## Results for crystals that contain oxygen: band gap, density and volume per atom

We calculated the band gap, density and volume per atom of 8 crystals that contain oxygen with PBE, using the unnamed code. The values are collected below. Only the mean atomic mass is not a calculated value. It is derived from the formula.

```
crystal,structure,band gap (eV),density (g/cm³),volume per atom (Å³),mean atomic mass (u)
Ce3HfO8,Pm-3m,1.9,7.778,12.9,61
TiO2,P-3m1,2.7,3.259,13.6,27
ZrPb2O4,Cmce,2.2,8.365,16.2,81
GdRuAsO,P4/nmm,0.0,8.560,16.9,87
Sn3O4,C2/m,0.0,5.136,19.4,60
HfSi3O8,P3m1,4.5,2.690,20.1,33
CaO,Fddd,2.4,1.958,23.8,28
Pb4O,Pm-3m,0.0,6.548,42.9,169
```

The mean atomic mass mostly runs against the band gap. A crystal whose band gap is larger usually has a lower mean atomic mass. An exception appears with ZrPb2O4, whose band gap of 2.2 eV exceeds that of Sn3O4 (0.0 eV). Its mean atomic mass, 81 u, is nevertheless higher than that of Sn3O4, 60 u.

Measured band gaps are usually larger than those from PBE.